In this exercise we work with 11 films with (010) faces that contain silicon, whose work function and mean nearest-neighbour distance were computed at the r2SCAN level in the unnamed plane-wave code.

```
crystal             crystal structure                     film  work function (eV)  mean nearest-neighbour distance (Å)
Ti2PdSi2Ge(010)                     –   9 Å, Pd at the surface                 4.3                               2.5493
TiPtSi(010)                      Pnma                    7.6 Å                 4.7                               2.4497
NiPt3Si4(010)                  P2_1/m                    3.5 Å                 4.8                               2.2889
Ni2PtRuSi2Ge2(010)                  –  12 Å, Ru at the surface                 4.4                               2.3317
TiSi(010)                        Cmmm                   10.5 Å                 3.6                               2.6390
Pd2SiGe(010)                   Pmc2_1                   18.8 Å                 4.3                               2.4490
Ba5CaAl4Si4(010)                    –  10 Å, Ca at the surface                 2.8                               2.8654
Ba3Al2Si2(010)                      –  10 Å, Ba at the surface                 2.8                               2.8814
LiCo2CuSi4(010)                     –  11 Å, Li at the surface                 2.4                               2.3115
CoNiSiGe(010)                  Pmn2_1                    5.3 Å                 4.8                               2.2982
VCoSi(010)                       Pnma                    8.8 Å                 4.8                               2.2772
```

Of all entries, Ba3Al2Si2(010) shows the largest mean nearest-neighbour distance (2.8814 Å), while VCoSi(010) shows the smallest (2.2772 Å). If the rows are compared pairwise, the one with the larger work function usually has the smaller mean nearest-neighbour distance. Ti2PdSi2Ge(010) runs against this trend. Its work function is larger than that of LiCo2CuSi4(010) (4.3 eV against 2.4 eV), yet its mean nearest-neighbour distance is larger (2.5493 Å against 2.3115 Å).